# Sheets that contain sulfur: energy above the bulk, electron affinity, ionisation energy and band gap

The table lists energy above the bulk, electron affinity, ionisation energy and band gap for 10 sheets that contain sulfur. We compute every value with r2SCAN+D3(BJ), running GPAW.

| crystal | form | energy above the bulk (J/m²) | electron affinity (eV) | ionisation energy (eV) | band gap (eV) |
|---|---|---|---|---|---|
| GeSn3S8 | 2 layers | 0.30 | 5.43 | 6.919 | 1.49 |
| Bi2S3 | 3 layers | 0.30 | 5.26 | 6.303 | 1.05 |
| ZrS3 | single layer | 0.36 | 4.78 | 6.288 | 1.50 |
| InSb2S4Cl | single layer | 0.44 | 4.35 | 6.216 | 1.86 |
| Pt2Se3S | single layer | 0.43 | 4.44 | 6.066 | 1.63 |
| ZrHf2Se5S | 2 layers | 0.35 | 5.05 | 5.959 | 0.91 |
| NbSeSBr2 | single layer | 0.26 | 4.34 | 5.819 | 1.48 |
| Sb2S3 | 3 layers | 0.47 | 4.08 | 5.606 | 1.52 |
| Sb2S2O | 2 layers | 0.43 | 3.59 | 5.467 | 1.88 |
| SiS | 2 layers | 0.26 | 4.70 | 5.062 | 0.37 |

Ionisation energy and electron affinity tend to move together here: a higher ionisation energy usually comes with a larger electron affinity. Compare NbSeSBr2 with SiS. With 5.819 eV against 5.062 eV, NbSeSBr2 has the higher ionisation energy, yet its electron affinity of 4.34 eV comes out smaller than the 4.70 eV we find for SiS. Another pair that doesn't fit is InSb2S4Cl and ZrHf2Se5S. If you put their numbers side by side, the ionisation energy is 6.216 eV for InSb2S4Cl and 5.959 eV for ZrHf2Se5S, so InSb2S4Cl has the higher ionisation energy. The electron affinity, though, is 4.35 eV for InSb2S4Cl and 5.05 eV for ZrHf2Se5S, which makes it smaller for InSb2S4Cl. Group the 3 crystals that contain antimony together, and their mean electron affinity comes to 4.01 eV. The rest come to 4.86 eV. Of all these crystals, Sb2S2O shows the smallest electron affinity at 3.59 eV, while GeSn3S8 reaches 5.43 eV, the largest electron affinity here.